The density, elastic constant C11 and lattice parameter a of 7 crystals with the rock-salt structure are listed in the table below. All values were calculated at the PBEsol level with the unnamed code.

| crystal | density (g/cm³) | C11 (GPa) | a (Å) |
|---|---|---|---|
| ThN | 12.14 | 365.6 | 5.1246 |
| ThS | 9.70 | 329.3 | 5.6551 |
| ZrS | 5.94 | 355.2 | 5.1656 |
| GdAs | 7.89 | 193.7 | 5.8026 |
| VSi | 4.65 | 340.0 | 4.8341 |
| ZrC | 6.74 | 497.5 | 4.6691 |
| ThSe | 10.20 | 292.0 | 5.8728 |

A tendency for the elastic constant C11 to be lower in crystals whose lattice parameter a is larger can be seen in the table. Contrary to this tendency, ThN has a larger lattice parameter a than VSi (5.1246 Å against 4.8341 Å), while its elastic constant C11 is higher (365.6 GPa against 340.0 GPa). Among the crystals considered, ZrC has the highest elastic constant C11, at 497.5 GPa, while the lowest elastic constant C11, 193.7 GPa, is obtained for GdAs.